For each of 11 crystals that contain titanium, the table shows the formation energy and density. These figures were computed with r2SCAN-L, using VASP.

| crystal | structure | formation energy (eV/atom) | density (g/cm³) |
|---|---|---|---|
| Ti2NbGe6 | C222 | -0.3081 | 7.19 |
| TiGaAu | half-Heusler | -0.3600 | 9.32 |
| Zr2TiSi2 | P4/mbm | -0.8182 | 5.39 |
| TiCu3 | Fm-3m | -0.0515 | 7.70 |
| TiMoN2 | P312 | -1.1076 | 7.22 |
| TiCu4Pt | F-43m | -0.2646 | 10.66 |
| Ti2NiW | P4/mmm | -0.1918 | 9.46 |
| Ti2InW | P4/mmm | -0.1800 | 9.34 |
| Ti2AlN | P6_3/mmc | -1.2500 | 4.35 |
| Ti3C2N | I4/mmm | -1.3284 | 5.06 |
| Ti2AlW | P4_2/mmc | -0.1521 | 7.96 |

As a rule here, the formation energy is higher in crystals whose density is higher. TiCu4Pt and TiCu3 go against this. Although TiCu4Pt has the higher density of the two (10.66 g/cm³ and 7.70 g/cm³), its formation energy of -0.2646 eV/atom is lower than the -0.0515 eV/atom of TiCu3. Ti2NiW and Ti2AlW form a further exception. For Ti2NiW the density is 9.46 g/cm³ and for Ti2AlW it is 7.96 g/cm³, so Ti2NiW has the higher density. Even so, the formation energy of Ti2NiW, -0.1918 eV/atom, is lower than that of Ti2AlW, -0.1521 eV/atom. The density alone does not settle the formation energy. Ti2NbGe6 and TiMoN2 are close in density (7.19 g/cm³, 7.22 g/cm³) yet differ clearly in formation energy (-0.3081 eV/atom, -1.1076 eV/atom).